Using VASP with r2SCAN, I calculated the formation energy and mean nearest-neighbour distance of 11 crystals of space group R3m that contain chlorine, as listed below.

```
crystal     formation energy (eV/atom)  mean nearest-neighbour distance (Å)
Cd2AsCl                          −0.50                               2.6114
KClO3                            −0.83                               1.7688
K2SeBr3Cl3                       −1.20                               2.7257
CsGeCl3                          −1.53                               2.6690
NaYBr2Cl2                        −2.20                               2.8364
Na2Ti3Cl8                        −1.83                               2.5157
RbYBr2Cl2                        −2.30                               2.8837
CsYBr2Cl2                        −2.31                               2.9075
NaAgBrCl                         −1.28                               2.8192
Cd2BiCl                          −0.32                               2.8213
KYBr2Cl2                         −2.30                               2.8677
```

Crystals with a larger mean nearest-neighbour distance mostly had a lower formation energy. This did not hold for Cd2BiCl compared with Na2Ti3Cl8. With a larger mean nearest-neighbour distance of 2.8213 Å against 2.5157 Å, Cd2BiCl still had a higher formation energy, −0.32 eV/atom against −1.83 eV/atom. NaAgBrCl and Cd2BiCl had nearly the same mean nearest-neighbour distance (2.8192 Å and 2.8213 Å) but clearly different formation energy: −1.28 eV/atom against −0.32 eV/atom. For the 4 crystals that contain yttrium, the formation energy averaged −2.28 eV/atom, compared with −1.07 eV/atom for the remaining ones.